A table of surface energy and density of states near the Fermi level for films that contain cobalt

The table below lists the surface energy and density of states near the Fermi level of 14 films that contain cobalt, all calculated with PBE in Quantum ESPRESSO.

```json
[
  {"crystal": "CoGe2(10-10)", "crystal structure": "CdI2 type", "film": "5.3 Å", "surface energy (J/m²)": 0.36, "DOS within 0.2 eV of the Fermi level (states/eV per atom)": 0.75},
  {"crystal": "In4CoAu(11-20)", "crystal structure": "R-3m", "film": "9.1 Å", "surface energy (J/m²)": 0.73, "DOS within 0.2 eV of the Fermi level (states/eV per atom)": 0.69},
  {"crystal": "CoAs(001)", "crystal structure": "Pnma", "film": "5.9 Å", "surface energy (J/m²)": 1.06, "DOS within 0.2 eV of the Fermi level (states/eV per atom)": 0.59},
  {"crystal": "CoNi2Si6(100)", "crystal structure": "I4/mmm", "film": "7.6 Å", "surface energy (J/m²)": 1.36, "DOS within 0.2 eV of the Fermi level (states/eV per atom)": 0.28},
  {"crystal": "CoNiSi4(100)", "crystal structure": "Pmmn", "film": "3.8 Å", "surface energy (J/m²)": 1.45, "DOS within 0.2 eV of the Fermi level (states/eV per atom)": 0.45},
  {"crystal": "LaCo2SiGe(100)", "crystal structure": "I4mm", "film": "4.0 Å", "surface energy (J/m²)": 1.50, "DOS within 0.2 eV of the Fermi level (states/eV per atom)": 0.92},
  {"crystal": "Co2NiSi6(101)", "crystal structure": "I4/mmm", "film": "3.7 Å", "surface energy (J/m²)": 1.53, "DOS within 0.2 eV of the Fermi level (states/eV per atom)": 0.48},
  {"crystal": "CdCo2Si(110)", "crystal structure": "P4/mmm", "film": "5.9 Å", "surface energy (J/m²)": 1.55, "DOS within 0.2 eV of the Fermi level (states/eV per atom)": 1.21},
  {"crystal": "FeCoPd(100)", "crystal structure": "I4mm", "film": "4.3 Å", "surface energy (J/m²)": 1.83, "DOS within 0.2 eV of the Fermi level (states/eV per atom)": 0.94},
  {"crystal": "AlCo(010)", "crystal structure": "C2/m", "film": "3.9 Å", "surface energy (J/m²)": 1.95, "DOS within 0.2 eV of the Fermi level (states/eV per atom)": 1.00},
  {"crystal": "FeCo2Pd(110)", "crystal structure": "P4mm", "film": "3.7 Å", "surface energy (J/m²)": 1.99, "DOS within 0.2 eV of the Fermi level (states/eV per atom)": 1.01},
  {"crystal": "FeCo(010)", "crystal structure": "P2_1/m", "film": "8.0 Å", "surface energy (J/m²)": 2.31, "DOS within 0.2 eV of the Fermi level (states/eV per atom)": 0.94},
  {"crystal": "FeCoNi(100)", "crystal structure": "I4mm", "film": "5.0 Å", "surface energy (J/m²)": 2.36, "DOS within 0.2 eV of the Fermi level (states/eV per atom)": 1.28},
  {"crystal": "Fe2Co2Ni(001)", "crystal structure": "C2/m", "film": "16.4 Å", "surface energy (J/m²)": 2.54, "DOS within 0.2 eV of the Fermi level (states/eV per atom)": 1.04}
]
```

Crystals with a higher density of states near the Fermi level tend to have a higher surface energy as well, though there are exceptions. Counterexample: CoGe2(10-10), density of states near the Fermi level 0.75 states/eV per atom, surface energy 0.36 J/m², against CoNiSi4(100), density of states near the Fermi level 0.45 states/eV per atom, surface energy 1.45 J/m². The density of states near the Fermi level is higher for CoGe2(10-10), the surface energy lower.